# Calculated density and elastic constant C44 of crystals of space group P-4m2

In the table, 8 crystals of space group P-4m2 are listed together with their density and elastic constant C44, obtained from PET-OMat-S calculations performed in UPET 0.3.1.

```
crystal	density (g/cm³)	C44 (GPa)
LuMgGa3In3	7.13	7
Al3CuAs2Te2	4.45	40
AlInAs2	4.59	40
Hf4Ti2SiGeO16	6.80	52
Nb6AlPt	9.16	52
ZnBeS2	3.34	58
Li12MoTeN8	3.12	65
Cu7Ag2Pt3	12.51	68
```

Of the crystals listed, Cu7Ag2Pt3 has the highest elastic constant C44, 68 GPa, and LuMgGa3In3 has the lowest elastic constant C44, 7 GPa. For the crystals listed here, the density and the elastic constant C44 appear to be unrelated.